PBEsol calculations in the unnamed plane-wave code gave the mean nearest-neighbour distance, lattice parameter c and density listed here for 8 crystals of space group R-3 that contain oxygen. Mean atomic masses were taken from the formulas and were not a result of the calculations.

| crystal | mean nearest-neighbour distance (Å) | mean atomic mass (u) | c (Å) | density (g/cm³) |
|---|---|---|---|---|
| Ba2LaRuO6 | 2.15 | 61.1 | 14.5032 | 6.62 |
| LuScB2O6 | 1.54 | 33.8 | 15.6387 | 5.32 |
| ScInB2O6 | 1.53 | 27.7 | 15.3135 | 4.51 |
| ScVB2O6 | 1.52 | 21.4 | 14.8423 | 3.78 |
| ScGaB2O6 | 1.52 | 23.2 | 14.7584 | 4.17 |
| CaCdC2O6 | 1.50 | 27.3 | 16.5104 | 3.84 |
| CaZnC2O6 | 1.48 | 22.5 | 15.9365 | 3.52 |
| CaMgC2O6 | 1.48 | 18.4 | 15.8896 | 2.88 |

A tendency showed between mean nearest-neighbour distance and lattice parameter c: as one rose, the other mostly fell. The comparison of LuScB2O6 with ScGaB2O6 ran the other way. With 1.54 Å against 1.52 Å, LuScB2O6 had the larger mean nearest-neighbour distance, yet its lattice parameter c of 15.6387 Å was larger than the 14.7584 Å of ScGaB2O6. Averaged over the 3 crystals that contain calcium, the lattice parameter c was 16.1122 Å. For the rest it was 15.0112 Å. At the top of the range in lattice parameter c stood CaCdC2O6 with 16.5104 Å, and at the bottom Ba2LaRuO6 with 14.5032 Å.